A survey of crystals of space group P4mm by calculated formation energy, mean nearest-neighbour distance and density of states near the Fermi level

Listed below are 6 crystals of space group P4mm, each with its formation energy, mean nearest-neighbour distance and density of states near the Fermi level as calculated with LDA in CP2K 2026.2.

\begin{tabular}{lrrr}
\hline
crystal & formation energy (eV/atom) & mean nearest-neighbour distance (Å) & DOS within 0.2 eV of the Fermi level (states/eV per atom) \\
\hline
CoPO3 & -0.837 & 1.840 & 0.52 \\
InCuO2 & -0.908 & 2.053 & 0.27 \\
CoSbO3 & -1.139 & 1.923 & 0.49 \\
GaCuO2 & -0.924 & 1.964 & 0.34 \\
ZnCu3O4 & -0.727 & 1.931 & 0.37 \\
CoAsO3 & -0.954 & 1.870 & 0.45 \\
\hline
\end{tabular}

Across the table, the density of states near the Fermi level is highest for CoPO3 (0.52 states/eV per atom) and lowest for InCuO2 (0.27 states/eV per atom). In general, a larger mean nearest-neighbour distance goes with a lower density of states near the Fermi level, though not in every case. An exception appears with CoSbO3 and CoAsO3. Although CoSbO3 has the larger mean nearest-neighbour distance (1.923 Å against 1.870 Å), its density of states near the Fermi level of 0.49 states/eV per atom is higher than the 0.45 states/eV per atom of CoAsO3.